# Comparison of mean nearest-neighbour distance, maximum atomic spin moment and density of states near the Fermi level across crystals of space group P3m1 that contain cobalt

Listed below are the mean nearest-neighbour distance, maximum atomic spin moment and density of states near the Fermi level of 9 crystals of space group P3m1 that contain cobalt. None of the values is taken from experiment: each was calculated with PBE, with VASP used for the runs.

```
crystal    mean nearest-neighbour distance (Å)  max. spin moment of an atom (μB)  DOS within 0.2 eV of the Fermi level (states/eV per atom)
TiTaCo                                   2.612                             0.575                                                      1.451
InCoAu2Sb                                2.745                             1.653                                                      0.953
Co3Cu2Ru                                 2.503                             1.671                                                      0.914
CoCuPt                                   2.570                             1.810                                                      0.985
Co7Pd3                                   2.509                             1.899                                                      0.940
Fe2Co7Ni                                 2.468                             2.397                                                      1.012
Fe3Co7                                   2.474                             2.407                                                      1.102
Fe2Co7Pd                                 2.476                             2.460                                                      1.057
Fe2Co7Pt                                 2.479                             2.509                                                      1.067
```

As a rule, though not without exceptions, the maximum atomic spin moment is smaller for those crystals whose mean nearest-neighbour distance is larger. If Fe2Co7Pt is compared with Fe2Co7Ni, the tendency is seen to be reversed. The mean nearest-neighbour distance of Fe2Co7Pt (2.479 Å) is larger than that of Fe2Co7Ni (2.468 Å), whereas its maximum atomic spin moment (2.509 μB) is larger than that of Fe2Co7Ni (2.397 μB). The maximum atomic spin moment ranges from 0.575 μB for TiTaCo to 2.509 μB for Fe2Co7Pt. If the crystals that contain iron are taken separately, 4 in number, their mean maximum atomic spin moment is found to be 2.443 μB, compared with 1.522 μB for the remainder. Along Fe2Co7Ni 2.397 μB, Fe2Co7Pd 2.460 μB, Fe2Co7Pt 2.509 μB, where one element moves down its group while the rest is kept fixed, the maximum atomic spin moment increases steadily.